The table below lists the density of states near the Fermi level and volume per atom of 13 crystals that contain tin, calculated with PBE in VASP.

| crystal | structure | DOS within 0.2 eV of the Fermi level (states/eV per atom) | volume per atom (Å³) |
|---|---|---|---|
| GaSn | Aem2 | 0.417 | 26.642 |
| Sn4As | I4/mmm | 0.561 | 26.289 |
| GaSn3 | Fm-3m | 0.677 | 25.913 |
| CaZrIn3Sn3 | P4mm | 0.500 | 25.282 |
| CuAu3Sn4 | C2/m | 0.345 | 22.701 |
| SiSn2C | Pmm2 | 0.464 | 21.339 |
| Au2Sn | P6_3/mmc | 0.323 | 20.977 |
| CuAgAu2Sn2 | Immm | 0.352 | 19.876 |
| Ag3Au3Sn2 | R3m | 0.217 | 19.813 |
| Cu2AgAuSn2 | I4mm | 0.338 | 18.893 |
| Li4InCuSn2 | R-3m | 0.333 | 17.819 |
| CuAuPd3Sn | P3m1 | 0.405 | 16.189 |
| Ni3PtSi2Sn2 | Pm | 0.301 | 15.459 |

The density of states near the Fermi level ranges from 0.217 states/eV per atom for Ag3Au3Sn2 up to 0.677 states/eV per atom for GaSn3. There is a clear tendency in the table. Crystals whose density of states near the Fermi level is higher usually have a volume per atom that is larger. One pair that goes against it is CuAuPd3Sn (density of states near the Fermi level 0.405 states/eV per atom, volume per atom 16.189 Å³) and Au2Sn (density of states near the Fermi level 0.323 states/eV per atom, volume per atom 20.977 Å³). CuAuPd3Sn has the higher density of states near the Fermi level, yet its volume per atom is smaller.